# A survey of crystals that contain sodium: computed volume per atom and density

The following table reports calculated values of the volume per atom and density for 8 crystals that contain sodium, obtained at the LAK level in VASP. The mean atomic mass requires no calculation, since it is fixed by the formula of each crystal.

| crystal | structure | volume per atom (Å³) | mean atomic mass (u) | density (g/cm³) |
|---|---|---|---|---|
| NaSc2AgTe2Se2 | P4/mmm | 25.090 | 79 | 5.244 |
| NaLaSn2O6 | P4/mmm | 13.469 | 50 | 6.106 |
| NaLaZr2O6 | I-42m | 13.874 | 44 | 5.270 |
| Na2PtO6 | R-3 | 11.366 | 37 | 5.472 |
| NaNbSe2 | P6_3/mmc | 21.086 | 68 | 5.391 |
| Na2AlBC2 | P-6m2 | 12.414 | 18 | 2.403 |
| NaTaO3 | R3c | 11.993 | 50 | 6.977 |
| Na2WO4 | spinel | 13.304 | 42 | 5.239 |

On the whole, the mean atomic mass and the volume per atom rise together: where the mean atomic mass is higher, the volume per atom is usually larger too. One pair that goes against it is NaTaO3 and Na2WO4. Although NaTaO3 has the higher mean atomic mass, 50 u compared with 42 u, its volume per atom of 11.993 Å³ is smaller than the 13.304 Å³ of Na2WO4. Those 5 crystals in the table that contain oxygen show a mean volume per atom of 12.801 Å³, the rest one of 19.530 Å³.